Band gap and mean nearest-neighbour distance in a set of crystals that contain nitrogen

The table below gives the band gap and mean nearest-neighbour distance of 10 crystals that contain nitrogen, calculated with PBE in Quantum ESPRESSO 7.5. The column for mean atomic mass follows from each formula alone and is independent of the calculations.

```json
[
  {"crystal": "Li7Ag2N3", "structure": "R-3m", "band gap (eV)": 0.59, "mean atomic mass (u)": 26, "mean nearest-neighbour distance (Å)": 2.0580},
  {"crystal": "Si2GeN4", "structure": "Pm", "band gap (eV)": 3.52, "mean atomic mass (u)": 26, "mean nearest-neighbour distance (Å)": 1.7641},
  {"crystal": "Al5InN6", "structure": "P31m", "band gap (eV)": 2.90, "mean atomic mass (u)": 28, "mean nearest-neighbour distance (Å)": 1.9213},
  {"crystal": "Ti5V2C2N5", "structure": "R3m", "band gap (eV)": 0.00, "mean atomic mass (u)": 31, "mean nearest-neighbour distance (Å)": 2.1030},
  {"crystal": "Nb3N5", "structure": "Cmcm", "band gap (eV)": 0.79, "mean atomic mass (u)": 44, "mean nearest-neighbour distance (Å)": 1.9930},
  {"crystal": "B3Sb2N", "structure": "P3m1", "band gap (eV)": 0.00, "mean atomic mass (u)": 48, "mean nearest-neighbour distance (Å)": 1.9548},
  {"crystal": "Fe2Co2N", "structure": "P4/mmm", "band gap (eV)": 0.00, "mean atomic mass (u)": 49, "mean nearest-neighbour distance (Å)": 2.0224},
  {"crystal": "ZrRuN2", "structure": "P-3m1", "band gap (eV)": 0.00, "mean atomic mass (u)": 55, "mean nearest-neighbour distance (Å)": 2.2142},
  {"crystal": "CdGePN", "structure": "P3m1", "band gap (eV)": 0.38, "mean atomic mass (u)": 58, "mean nearest-neighbour distance (Å)": 2.0750},
  {"crystal": "Mn9Ag2IrN3", "structure": "P-3m1", "band gap (eV)": 0.00, "mean atomic mass (u)": 63, "mean nearest-neighbour distance (Å)": 2.1439}
]
```

As a rule, though not without exceptions, the crystals with a larger mean nearest-neighbour distance are those with a smaller band gap. An exception is Li7Ag2N3 compared with B3Sb2N: although the mean nearest-neighbour distance of Li7Ag2N3 is larger (2.0580 Å against 1.9548 Å), its band gap is larger (0.59 eV against 0.00 eV). In the same way, although the mean nearest-neighbour distance of CdGePN (2.0750 Å) is larger than that of Fe2Co2N (2.0224 Å), the band gap of CdGePN (0.38 eV) is larger than that of Fe2Co2N (0.00 eV).